### Computed maximum gap near the Fermi level and maximum atomic spin moment for aluminium vacancies

For 15 aluminium vacancies, the maximum gap near the Fermi level and maximum atomic spin moment were calculated with r2SCAN using the unnamed code and are given below. Before the calculations, each crystal structure was relaxed with PBEsol.

```
crystal,crystal structure,defect,max. gap near the Fermi level (eV),max. spin moment of an atom (μB)
Al2In3P5,Imm2,"Al vacancy, cell of 29 atoms",1.5,0.20
Al4Ga4As5P3,Pm,"Al vacancy (site 4 of 4), cell of 31 atoms",1.2,0.24
AlGaCu2O4,C2/m,"Al vacancy, +2.4% biaxial strain in the (10-10) plane, cell of 31 atoms",0.9,0.29
Mg3Al2N4,C2/c,"Al vacancy, cell of 35 atoms",3.0,0.34
ScZnAlO4,R3m,"Al vacancy, cell of 27 atoms",3.7,0.34
AlPO4,I-4,"Al vacancy, −1% biaxial strain in the (001) plane, cell of 29 atoms",4.7,0.45
AlN,wurtzite,"Al vacancy, +2.4% biaxial strain in the (0001) plane, cell of 47 atoms",2.9,0.48
Al2Cd3SnO8,Cm,"Al vacancy (site 2 of 2), cell of 27 atoms",0.9,0.54
Al2GaN3,P3m1,"Al vacancy (site 1 of 4), cell of 47 atoms",1.5,0.55
Al4SnO8,C2/m,"Al vacancy (4-fold site), cell of 25 atoms",3.4,0.57
AlGa3O6,Cm,"Al vacancy, cell of 39 atoms",2.7,0.59
Ti2AlCuO6,R3,"Al vacancy, cell of 39 atoms",1.4,0.59
TaVAl2O8,Cm,"Al vacancy (site 1 of 2), cell of 35 atoms",1.5,0.62
LiAl10CuO16,P2/m,"Al vacancy (site 2 of 5), cell of 27 atoms",3.7,1.01
Na2AlNiF7,Imma,"Al vacancy, cell of 43 atoms",1.1,1.15
```

The Al vacancy in Na2AlNiF7 has the largest maximum atomic spin moment in the table at 1.15 μB, while the Al vacancy in Al2In3P5 has the smallest at 0.20 μB. The data give no clear link between the maximum gap near the Fermi level and the maximum atomic spin moment. The 3 crystals that contain phosphorus have a mean maximum atomic spin moment of 0.30 μB, the others one of 0.59 μB.